Calculations with PBEsol in ABINIT have now been completed for 13 crystals that contain germanium, and the table presents the resulting band gaps. The geometries were not relaxed in the present calculations. They had been relaxed earlier with PBE. The column for mean atomic mass requires no calculation, since it is determined by the formula.

```
crystal           band gap (eV)  mean atomic mass (u)
MgCdGe2O6 (R3)             2.24                    38
TaWSi2Ge2 (P4mm)           0.00                    94
Si7Ge (P-43m)              0.31                    34
GeO2 (rutile)              1.14                    35
GeO2 (P6_322)              3.07                    35
Si4GeSnN8 (Pm)             2.57                    30
GeSn (wurtzite)            0.00                    96
GeSnO4 (I-4m2)             0.93                    43
SiGe2 (I4/mmm)             0.00                    58
Si10GeSn4C (Pm)            0.00                    53
Ti3TaSi3Ge (Pm)            0.00                    60
SiGe2 (P3m1)               0.35                    58
ZnIn4GeN6 (Cm)             0.00                    57
```

- In general, the higher the mean atomic mass, the smaller the band gap, with some exceptions.
- This does not hold for MgCdGe2O6 and Si7Ge. The mean atomic mass is 38 u for MgCdGe2O6 and 34 u for Si7Ge, while the band gap is 2.24 eV and 0.31 eV, so the band gap of MgCdGe2O6 is larger.
- The tendency is not followed by SiGe2 (P3m1) and Si10GeSn4C either. For SiGe2 (P3m1) the mean atomic mass is 58 u and for Si10GeSn4C it is 53 u, so that SiGe2 (P3m1) has the higher mean atomic mass. Its band gap, however, is larger: 0.35 eV for SiGe2 (P3m1) against 0.00 eV for Si10GeSn4C.

With PBEsol, calculated band gaps usually fall below the measured values.